Refractive index at 193 nm, mean nearest-neighbour distance, minimum direct gap and density for crystals that contain tellurium

For 9 crystals that contain tellurium we ran PBEsol calculations in GPAW. The table shows the resulting refractive index at 193 nm, mean nearest-neighbour distance, minimum direct gap and density.

```
crystal     structure  refractive index at 193 nm  mean nearest-neighbour distance (Å)  minimum direct gap (eV)  density (g/cm³)
AlGaTeS2         Imm2                       2.019                               2.3493                    2.002            3.804
Al2TeS2        I4_1md                       1.964                               2.3394                    2.621            3.277
Ga2TeS2        I4_1md                       1.933                               2.3610                    2.126            4.323
CuTeCN         P6_3mc                       1.692                               1.5682                    1.377            3.969
CdCu2SiTe4      I-42m                       1.456                               2.5768                    0.390            5.932
CdCu2SiTe4       Ama2                       1.405                               2.5809                    0.201            5.920
Pb3Te2Se       I4/mmm                       1.349                               3.1027                    0.261            8.364
In2Te3         I4_1md                       1.229                               2.7548                    1.226            5.067
Ge4Te3Se           Pm                       1.020                               2.7388                    0.276            6.197
```

If you compare pairs of crystals, the one with the higher refractive index at 193 nm mostly has the lower density. The tendency does not hold for CdCu2SiTe4 (I-42m) and In2Te3. The refractive index at 193 nm of CdCu2SiTe4 (I-42m) is 1.456 and that of In2Te3 is 1.229, but the density of CdCu2SiTe4 (I-42m) (5.932 g/cm³) is higher than that of In2Te3 (5.067 g/cm³).